This table contains mean nearest-neighbour distance and surface energy of 8 films that contain niobium, computed at the MACE-MPA-0 level with MACE.

```
crystal           crystal structure   film  mean nearest-neighbour distance (Å)  surface energy (J/m²)
NbPt2(010)                     Immm  8.0 Å                                 2.77                   2.64
Ta2NbSi6(001)                  C222  6.6 Å                                 2.62                   1.95
TiNbSi2Ge2(100)                  C2  6.5 Å                                 2.60                   1.70
NbWSi4(100)                    Cmmm  6.9 Å                                 2.57                   1.83
TaNbN2(10-10)                 P-3m1  7.5 Å                                 2.15                   2.03
TaNbC2(11-20)                 P-6m2  7.3 Å                                 2.05                   2.26
NbCr2WN2(100)                P4/nmm  6.0 Å                                 2.02                   2.52
Li2NbBiO6(11-20)                R-3  5.3 Å                                 1.96                   0.67
```

The surface energy is highest for NbPt2(010) and lowest for Li2NbBiO6(11-20), with values of 2.64 J/m² and 0.67 J/m² respectively. Across the table, the surface energy shows no clear dependence on the mean nearest-neighbour distance.